This table gives maximum shift of a host atom and outward shift of the neighbours for 8 point defects in crystals that contain tin. Calculations done in the unnamed plane-wave code at the PBEsol level.

\begin{tabular}{lrrrr}
\hline
crystal & crystal structure & defect & max. shift of a host atom (Å) & mean outward shift of neighbours (Å) \\
\hline
In5Sn & R32 & In vacancy (next to 9 In and 3 Sn), cell of 23 atoms & 0.138 & -0.067 \\
Si13Sn & R3 & Si vacancy (site 1 of 5), cell of 41 atoms & 0.957 & -0.358 \\
Si5Ge7Sn2 & Imm2 & Ge-on-Sn antisite, cell of 28 atoms & 0.162 & -0.140 \\
Ge3Sn & P6\_3mc & Sn vacancy, cell of 31 atoms & 0.579 & -0.527 \\
Sn2SeS3 & – & Se-on-S antisite (site 1 of 3), sheet, cell of 36 atoms & 0.032 & 0.006 \\
Si14SnC & P-42m & Si vacancy (site 3 of 5), cell of 31 atoms & 0.628 & -0.352 \\
Si2Ge3SnN8 & Pm & N vacancy (site 8 of 8), cell of 27 atoms & 0.324 & -0.078 \\
Ga2Ag9Sn & P-3m1 & Sn-on-Ga antisite, cell of 36 atoms & 0.062 & 0.050 \\
\hline
\end{tabular}

For maximum shift of a host atom, the Si vacancy in Si13Sn is at the top with 0.957 Å and the Se-on-S antisite in Sn2SeS3 at the bottom with 0.032 Å. Most crystals here follow one pattern. The larger the maximum shift of a host atom, the smaller the outward shift of the neighbours. A few break it. Compare the Si vacancy in Si13Sn and the Sn vacancy in Ge3Sn. The Si vacancy in Si13Sn has the larger maximum shift of a host atom, 0.957 Å against 0.579 Å. But its outward shift of the neighbours is larger, −0.358 Å against −0.527 Å. Of these crystals, 4 contain silicon. Their maximum shifts of a host atom average 0.518 Å, against 0.203 Å for the others.